## The maximum atomic spin moments of crystals that contain nickel, as calculated

The following table holds calculated values of the maximum atomic spin moments for 15 crystals that contain nickel. The calculations were done with RPBE in SIESTA. All structures used here had first been relaxed with PBEsol. Unlike the other columns, the mean atomic mass follows from the formula and not from the calculations.

```
crystal	structure	max. spin moment of an atom (μB)	mean atomic mass (u)
Co2Ni2Ag	R-3m	1.7	68.62
CoNiRu	P2_1/m	1.2	72.90
MnFe2Ni9	P4/mmm	3.2	57.91
CoNiRu2	P2/m	1.2	79.94
MnNi2Sn	Heusler	3.5	72.76
MnAlFeNi	F-43m	2.8	49.11
Fe5Co4Ni	Cmmm	2.8	57.36
Co2NiRh	R-3m	1.8	69.87
MnFeNi6	Cmmm	3.4	57.87
FeNi	Fd-3m	2.6	57.27
MnInNi2	Heusler	3.7	71.79
MnAl4NiRh2	Cmmm	1.2	53.42
FeNi2Pt	P4/mmm	3.0	92.08
FeNi	R-3m	2.6	57.27
Mn2FeNi3	Pmmm	3.3	56.97
```

Within this table, the mean atomic mass gives no clear indication of the maximum atomic spin moment.